Table of maximum zone-centre phonon frequency without LO shift, volume per atom and elastic constant C11: crystals of four elements

The table below lists the maximum zone-centre phonon frequency without LO shift, volume per atom and elastic constant C11 of 14 crystals of four elements, all calculated with PET-MAD-S 1.6 in UPET.

\begin{tabular}{lrrr}
\hline
crystal & max. phonon at Γ, no LO shift (cm⁻¹) & volume per atom (Å³) & C11 (GPa) \\
\hline
NbVSiC (R3m) & 651.70 & 12.76 & 292.90 \\
YAlIn2N4 (P3m1) & 801.39 & 14.94 & 211.28 \\
BaAg4SbP (R3m) & 221.08 & 23.07 & 97.23 \\
Al2CuAgS4 (I-4) & 434.70 & 19.76 & 95.71 \\
YGaIn2N4 (P3m1) & 722.61 & 15.19 & 210.61 \\
K2ZrWSe6 (P4/mmm) & 243.90 & 26.86 & 127.69 \\
LiCdPtSn (F-43m) & 305.23 & 17.29 & 114.20 \\
In5Sb3AsP (R3m) & 301.13 & 31.67 & 80.34 \\
MgZn2AsP (P3m1) & 262.62 & 18.21 & 136.48 \\
WMoSi2Ge2 (P4mm) & 375.69 & 14.15 & 346.24 \\
YSc2GaN4 (R3m) & 672.26 & 11.59 & 362.84 \\
PtPb3TeSe3 (P4/mmm) & 128.59 & 27.50 & 121.60 \\
CsTiTlBr6 (P3m1) & 247.51 & 33.56 & 28.27 \\
Ba2Hf2H3N3 (P-4m2) & 1147.75 & 14.95 & 193.74 \\
\hline
\end{tabular}

For elastic constant C11, the extremes are YSc2GaN4 at 362.84 GPa and CsTiTlBr6 at 28.27 GPa, the former being the highest and the latter the lowest in the set. Volume per atom and elastic constant C11 broadly run against each other here: a larger volume per atom usually comes with a lower elastic constant C11.

Compare PtPb3TeSe3 and Al2CuAgS4. Although PtPb3TeSe3 has the larger volume per atom (27.50 Å³, with 19.76 Å³ for Al2CuAgS4), its elastic constant C11 is higher, at 121.60 GPa against 95.71 GPa. Averaged over the 3 crystals that contain yttrium, the elastic constant C11 is 261.58 GPa. For the remainder the average is 148.58 GPa.